Here we look at 9 sheets that contain titanium. For each one, the table gives the mean nearest-neighbour distance, energy above the bulk, layer spacing and density of states near the Fermi level, calculated with PBE+D3(BJ) using the unnamed plane-wave code.

```json
[
  {"crystal": "NaTiWO4", "form": "2 layers", "mean nearest-neighbour distance (Å)": 2.0697, "energy above the bulk (J/m²)": 0.676, "layer spacing (Å)": 10.52, "DOS within 0.2 eV of the Fermi level (states/eV per atom)": 0.43},
  {"crystal": "TiPdMoS6", "form": "2 layers", "mean nearest-neighbour distance (Å)": 2.3809, "energy above the bulk (J/m²)": 0.613, "layer spacing (Å)": 5.61, "DOS within 0.2 eV of the Fermi level (states/eV per atom)": 0.23},
  {"crystal": "TiSeS", "form": "5 layers", "mean nearest-neighbour distance (Å)": 2.4504, "energy above the bulk (J/m²)": 0.569, "layer spacing (Å)": 5.76, "DOS within 0.2 eV of the Fermi level (states/eV per atom)": 0.25},
  {"crystal": "Ti4TeSe3S4", "form": "2 layers", "mean nearest-neighbour distance (Å)": 2.4642, "energy above the bulk (J/m²)": 0.556, "layer spacing (Å)": 5.93, "DOS within 0.2 eV of the Fermi level (states/eV per atom)": 0.27},
  {"crystal": "TiPtTeSe3", "form": "4 layers", "mean nearest-neighbour distance (Å)": 2.5116, "energy above the bulk (J/m²)": 0.535, "layer spacing (Å)": 6.08, "DOS within 0.2 eV of the Fermi level (states/eV per atom)": 0.26},
  {"crystal": "TiSnSe3S", "form": "3 layers", "mean nearest-neighbour distance (Å)": 2.5393, "energy above the bulk (J/m²)": 0.394, "layer spacing (Å)": 5.97, "DOS within 0.2 eV of the Fermi level (states/eV per atom)": 0.22},
  {"crystal": "TiSe2", "form": "3 layers", "mean nearest-neighbour distance (Å)": 2.5420, "energy above the bulk (J/m²)": 0.612, "layer spacing (Å)": 5.92, "DOS within 0.2 eV of the Fermi level (states/eV per atom)": 0.29},
  {"crystal": "TiGePTe2", "form": "3 layers", "mean nearest-neighbour distance (Å)": 2.6517, "energy above the bulk (J/m²)": 0.597, "layer spacing (Å)": 9.94, "DOS within 0.2 eV of the Fermi level (states/eV per atom)": 0.45},
  {"crystal": "TiTe2", "form": "2 layers", "mean nearest-neighbour distance (Å)": 2.7515, "energy above the bulk (J/m²)": 0.662, "layer spacing (Å)": 6.46, "DOS within 0.2 eV of the Fermi level (states/eV per atom)": 0.47}
]
```

- The largest layer spacing belongs to NaTiWO4 (10.52 Å), and the smallest to TiPdMoS6 (5.61 Å).
- Crystals with a larger layer spacing mostly have a higher density of states near the Fermi level as well.
- Here is one case that does not fit: the layer spacing is 10.52 Å for NaTiWO4 and 6.46 Å for TiTe2, while the density of states near the Fermi level is 0.43 states/eV per atom for NaTiWO4 and 0.47 states/eV per atom for TiTe2, so NaTiWO4 has the lower density of states near the Fermi level of the two.
- On average, the layer spacing is 5.93 Å for the 5 crystals that contain selenium and 8.13 Å for the remaining ones.